Lattice parameter a and lattice parameter b for a set of crystals of space group Immm that contain tellurium

Listed here are 10 crystals of space group Immm that contain tellurium together with their lattice parameter a and lattice parameter b, each obtained from a PBE calculation in VASP.

| crystal | a (Å) | b (Å) |
|---|---|---|
| Sr2NiTeO6 | 5.4789 | 5.5177 |
| HgPb2Te3 | 4.5786 | 6.4646 |
| Pb3TeSe2 | 4.4731 | 6.3584 |
| SnPb2TeSe2 | 4.4309 | 6.2794 |
| InSbTe3 | 4.4182 | 6.2734 |
| GaIn2Te3 | 4.3584 | 6.2321 |
| Ge2SnTe3 | 4.3414 | 6.1594 |
| ScSbTe3 | 4.2141 | 6.2380 |
| Ge2SnTeSe2 | 4.1642 | 5.9966 |
| Rb2NiTe2 | 3.9109 | 8.1809 |

At 5.4789 Å, the lattice parameter a of Sr2NiTeO6 is the largest listed here. The smallest value, 3.9109 Å, is that of Rb2NiTe2. In this table, the lattice parameter a and the lattice parameter b show no clear relation to each other.